### Crystals that contain vanadium: maximum atomic spin moments

The table lists 11 crystals that contain vanadium together with their maximum atomic spin moments, as calculated with HSEsol in the unnamed plane-wave code. For the geometry, we relied on structures relaxed earlier with PBE+D3(BJ). The mean atomic mass is given by the formula of each crystal and is not an output of the calculations.

```
crystal,mean atomic mass (u),max. spin moment of an atom (μB)
VW3Se8 (P3m1),103,1.141
VSnSe4 (P2/m),81,1.583
VBiP2Br2 (Pm),80,1.271
Nb3VSe8 (P3m1),80,1.237
VWTeS3 (P3m1),76,1.119
VMoTeS3 (P3m1),62,1.116
VWS4 (P-6m2),61,0.964
HfVS4 (P2/m),60,0.992
V2TeS3 (P3m1),54,1.117
VSnS4 (P2/m),50,1.130
LiV2O5 (Pmmn),24,0.407
```

The maximum atomic spin moment is largest for VSnSe4 and smallest for LiV2O5, with values of 1.583 μB and 0.407 μB. Where the maximum atomic spin moment is larger, the mean atomic mass is usually higher too.

A case that breaks the pattern is VSnS4 next to VMoTeS3. Its maximum atomic spin moment is larger, 1.130 μB compared with 1.116 μB, and still its mean atomic mass is lower, 50 u compared with 62 u. The maximum atomic spin moment barely separates VW3Se8 from VSnS4, at 1.141 μB and 1.130 μB, while the mean atomic mass does, at 103 u and 50 u.